# Calculated work function and density of states near the Fermi level for films with (010) faces

For 7 films with (010) faces we have calculated the work function and density of states near the Fermi level with PBE, and the runs were done in CP2K 2026.2. The results are tabulated below. Before these calculations, all structures were relaxed with PBEsol.

| crystal | crystal structure | film | work function (eV) | DOS within 0.2 eV of the Fermi level (states/eV per atom) |
|---|---|---|---|---|
| SiGe3SnPb2C(010) | Amm2 | 16.6 Å | 4.3 | 0.295 |
| HfTa2Nb2C5(010) | Cm | 6.7 Å | 3.4 | 0.301 |
| ZrTiSi2(010) | Pmn2_1 | 6.7 Å | 2.7 | 0.511 |
| ZrRuP(010) | Pnma | 5.8 Å | 4.1 | 0.657 |
| TiSi2(010) | Fddd | 4.1 Å | 4.5 | 0.749 |
| WMo(010) | Cmme | 8.9 Å | 4.7 | 0.798 |
| TiW4(010) | Fmmm | 6.7 Å | 4.8 | 1.084 |

Where the work function is larger, the density of states near the Fermi level is mostly higher as well, though not in every case. SiGe3SnPb2C(010) goes against this: its work function is larger than that of ZrTiSi2(010) (4.3 eV against 2.7 eV), yet its density of states near the Fermi level is lower (0.295 states/eV per atom against 0.511 states/eV per atom). The largest work function in the table belongs to TiW4(010) (4.8 eV), and the smallest to ZrTiSi2(010) (2.7 eV).